**The volume per atom, maximum zone-centre phonon frequency without LO shift and minimum optical phonon frequency of crystals of three elements**

The 10 crystals of three elements in the following table are characterised by their volume per atom, maximum zone-centre phonon frequency without LO shift and minimum optical phonon frequency, each value being the result of a calculation with PET-MAD-S 1.6 in UPET 0.3.1.

```
crystal	structure	volume per atom (Å³)	max. phonon at Γ, no LO shift (cm⁻¹)	min. optical phonon at Γ (cm⁻¹)
Ta6CN5	P2/m	10.81	803.7	-243
LiNbO3	P4mm	12.59	782.3	203
BeHgS2	P3m1	19.61	598.9	59
YGaN2	P4/mmm	12.55	559.3	-245
Al2AsP	P2_1/m	22.45	470.0	54
VMoSi2	Pmmm	13.38	411.9	-112
TaWSi	P3m1	16.38	402.6	80
AlCuRu2	Heusler	12.99	321.0	139
YGaAs2	P-4m2	28.29	226.9	43
SrSbBr	Fdd2	35.37	125.6	15
```

The maximum zone-centre phonon frequency without LO shift and the volume per atom tend to run in opposite directions: where the maximum zone-centre phonon frequency without LO shift is higher, the volume per atom is mostly smaller. The tendency does not hold everywhere. Compared with AlCuRu2, BeHgS2 has the higher maximum zone-centre phonon frequency without LO shift (598.9 cm⁻¹ against 321.0 cm⁻¹) but a volume per atom that is larger, 19.61 Å³ against 12.99 Å³. The highest maximum zone-centre phonon frequency without LO shift in the table belongs to Ta6CN5 and the lowest to SrSbBr, the two values being 803.7 cm⁻¹ and 125.6 cm⁻¹. Where a phonon frequency in the table carries a negative sign, it denotes an imaginary mode, and such a mode shows that the crystal is not stable in the given structure.